For 9 crystals that contain selenium, we calculated the band gap and volume per atom with PBEsol in VASP, and the results are collected in the table below.

| crystal | structure | band gap (eV) | volume per atom (Å³) |
|---|---|---|---|
| Fe4SeS5 | C2 | 0.0 | 13.5 |
| ZrHf3Si4Se4 | I4mm | 0.0 | 17.8 |
| PdPt3Te3Se5 | R3 | 0.0 | 20.9 |
| Al3AsSe3 | R3m | 0.0 | 22.2 |
| Mg2TeSe | R-3m | 0.5 | 22.9 |
| Zn4TeSe3 | Amm2 | 0.7 | 23.8 |
| Al2Se3 | R3 | 1.1 | 24.3 |
| Sn4TeSe2S | C2/m | 0.0 | 26.7 |
| Ga2TeSe2 | I4_1md | 1.6 | 28.2 |

At 28.2 Å³, the volume per atom of Ga2TeSe2 is the largest in the table. That of Fe4SeS5, 13.5 Å³, is the smallest. With few exceptions, the volume per atom is larger where the band gap is larger. One departure from this trend involves Mg2TeSe and Sn4TeSe2S: although the band gap of Mg2TeSe is larger (0.5 eV versus 0.0 eV), its volume per atom, 22.9 Å³, is smaller than that of Sn4TeSe2S, 26.7 Å³. Averaged over the 5 crystals that contain tellurium, the volume per atom is 24.5 Å³. The remaining ones average 19.4 Å³.